We calculated the maximum zone-centre phonon frequency without LO shift and volume per atom of 6 crystals of space group P4mm. The method was PW91, and the runs were done in SIESTA.

| crystal | max. phonon at Γ, no LO shift (cm⁻¹) | volume per atom (Å³) |
|---|---|---|
| NaLiCu2Se2 | 250.63 | 18.30 |
| WMoO6 | 994.95 | 14.44 |
| Mg2ZnCdO4 | 554.56 | 11.01 |
| NaTiO3 | 768.09 | 13.52 |
| BaCaTi2O6 | 750.96 | 12.62 |
| BaTiO3 | 544.29 | 13.30 |

In the table, NaLiCu2Se2 has the largest volume per atom. That value is 18.30 Å³. At the other end sits Mg2ZnCdO4, with 11.01 Å³. Sorting by volume per atom does not sort the maximum zone-centre phonon frequency without LO shift. The two look unrelated in this set of crystals.